### Films that contain tin: electron affinity, ionisation energy and band gap

Each of the 15 films that contain tin in the table was calculated with PBE using VASP, and the columns give their electron affinity, ionisation energy and band gap.

| crystal | crystal structure | film | electron affinity (eV) | ionisation energy (eV) | band gap (eV) |
|---|---|---|---|---|---|
| SnC(110) | zinc blende | 10.7 Å, H-capped | 3.04 | 4.5 | 1.5 |
| Mg2Sn(111) | antifluorite | 15.7 Å | 3.19 | 3.3 | 0.2 |
| Si2Sn(11-20) | P3m1 | 8.3 Å, H-capped | 3.45 | 4.7 | 1.2 |
| SnPbSe2(100) | P4/nmm | 8.7 Å | 3.62 | 4.5 | 0.8 |
| PbSnS2(10-10) | R-3m | 3.6 Å | 3.84 | 4.3 | 0.5 |
| K2SnTe3(001) | Cmce | 4.4 Å | 3.92 | 5.4 | 1.5 |
| GeSn2C(11-20) | P3m1 | 7.9 Å | 4.09 | 4.5 | 0.4 |
| BaAg2SnSe4(010) | I222 | 11.6 Å | 4.23 | 5.3 | 1.1 |
| HgSnCO(11-20) | R3m | 7.2 Å | 4.68 | 5.3 | 0.7 |
| Mg2SnO4(100) | Pbam | 10.4 Å | 4.81 | 6.5 | 1.7 |
| Cs2SnI6(111) | Fm-3m | 7.0 Å | 5.06 | 5.8 | 0.7 |
| CsRbSnBr6(110) | F-43m | 15.7 Å | 5.14 | 6.6 | 1.5 |
| ZnSnO3(11-20) | R3c | 10.7 Å | 6.12 | 7.0 | 0.8 |
| GeSnO4(010) | P2_12_12 | 5.1 Å | 6.55 | 7.4 | 0.8 |
| Si2Sn3O10(001) | – | 8 Å, Si at the surface | 7.31 | 7.7 | 0.4 |

There is a general tendency in the table for the electron affinity to be larger when the ionisation energy is higher. SnC(110) and PbSnS2(10-10) show that the rule can fail. The ionisation energy is higher for SnC(110) (4.5 eV) than for PbSnS2(10-10) (4.3 eV), whereas the electron affinity is smaller for SnC(110) (3.04 eV) than for PbSnS2(10-10) (3.84 eV). Another case of this kind is Si2Sn(11-20) compared with GeSn2C(11-20). Although the ionisation energy of Si2Sn(11-20) (4.7 eV) is higher than that of GeSn2C(11-20) (4.5 eV), the electron affinity of Si2Sn(11-20) (3.45 eV) is smaller than that of GeSn2C(11-20) (4.09 eV). The electron affinity ranges from 3.04 eV for SnC(110) to 7.31 eV for Si2Sn3O10(001). Among the entries, 5 crystals contain oxygen. Their electron affinity averages 5.89 eV, while the others average 3.96 eV.